Computed volume per atom, maximum zone-centre phonon frequency without LO shift, Young's modulus and bulk modulus of crystals that contain niobium

Here 8 crystals that contain niobium appear with their volume per atom, maximum zone-centre phonon frequency without LO shift, Young's modulus and bulk modulus, each computed with PBE using the unnamed plane-wave code.

| crystal | volume per atom (Å³) | max. phonon at Γ, no LO shift (cm⁻¹) | Young's modulus (GPa) | bulk modulus (GPa) |
|---|---|---|---|---|
| TaNb2CN2 (Imm2) | 11.05 | 716.56 | 388.9 | 291 |
| TiNb3C2N2 (P-6m2) | 10.73 | 712.22 | 324.9 | 290 |
| Ta7NbC8 (C2/m) | 11.22 | 665.27 | 528.8 | 322 |
| Zr2NbMoC4 (C2/m) | 11.81 | 661.51 | 457.0 | 269 |
| KLaNb2O6 (P4/mmm) | 13.34 | 656.00 | 217.5 | 178 |
| Ta4NbC5 (C2/m) | 11.22 | 644.78 | 526.6 | 319 |
| TiNbAl2Ru4 (R-3m) | 14.45 | 310.21 | 266.1 | 219 |
| NbWMo2 (Cmm2) | 16.38 | 244.84 | 286.4 | 247 |

Of all entries, NbWMo2 reaches the largest volume per atom (16.38 Å³), while TiNb3C2N2 stays at the smallest (10.73 Å³). A larger volume per atom tends to go with a lower maximum zone-centre phonon frequency without LO shift. Compare Zr2NbMoC4 with Ta4NbC5: Zr2NbMoC4 has the larger volume per atom (11.81 Å³ versus 11.22 Å³) but the higher maximum zone-centre phonon frequency without LO shift (661.51 cm⁻¹ versus 644.78 cm⁻¹).